Calculated distance to the site's neighbours, change in volume per atom and maximum gap near the Fermi level of bismuth-doped crystals

The following table gives distance to the site's neighbours, change in volume per atom and maximum gap near the Fermi level for 10 bismuth-doped crystals. The values were obtained with r2SCAN+rVV10, as implemented in the unnamed code.

| crystal | crystal structure | defect | mean distance to neighbours (Å) | change in volume (%) | max. gap near the Fermi level (eV) |
|---|---|---|---|---|---|
| BaSrTi2O6 | R3m | Bi-doped, cell of 40 atoms | 2.14 | 4.623 | 1.0 |
| WMoSe2S2 | P-6m2 | Bi-doped, cell of 24 atoms | 2.85 | 3.360 | 1.0 |
| ZnTe | wurtzite | Bi-doped, cell of 36 atoms | 3.05 | 2.723 | 1.2 |
| CdSiP2 | I-42d | Bi-doped, cell of 40 atoms | 2.76 | 1.249 | 0.5 |
| Si | Cmcm | Bi-doped, cell of 60 atoms | 2.66 | 1.073 | 0.4 |
| GeSe2 | I-42d | Bi-doped, cell of 48 atoms | 2.72 | 0.512 | 0.7 |
| Ge4TeSeS2 | Pm | Bi-doped, cell of 32 atoms | 2.79 | 0.296 | 0.3 |
| Ge4TeSe2S | Pm | Bi-doped, cell of 32 atoms | 2.80 | 0.265 | 0.3 |
| WMoTe4 | P-6m2 | Bi-doped, cell of 24 atoms | 2.86 | 0.228 | 0.7 |
| SnPb5Te4S2 | Pm | Bi-doped, cell of 24 atoms | 3.08 | −0.447 | 0.4 |

The 3 crystals that contain germanium have a mean maximum gap near the Fermi level of 0.4 eV. For the others, the mean is 0.7 eV. In general, the maximum gap near the Fermi level is larger where the change in volume per atom is larger. Bi-doped Si and Bi-doped WMoTe4 run against this tendency. The change in volume per atom is 1.073 % for Bi-doped Si and 0.228 % for Bi-doped WMoTe4, but the maximum gap near the Fermi level of Bi-doped Si, 0.4 eV, is smaller than that of Bi-doped WMoTe4, 0.7 eV.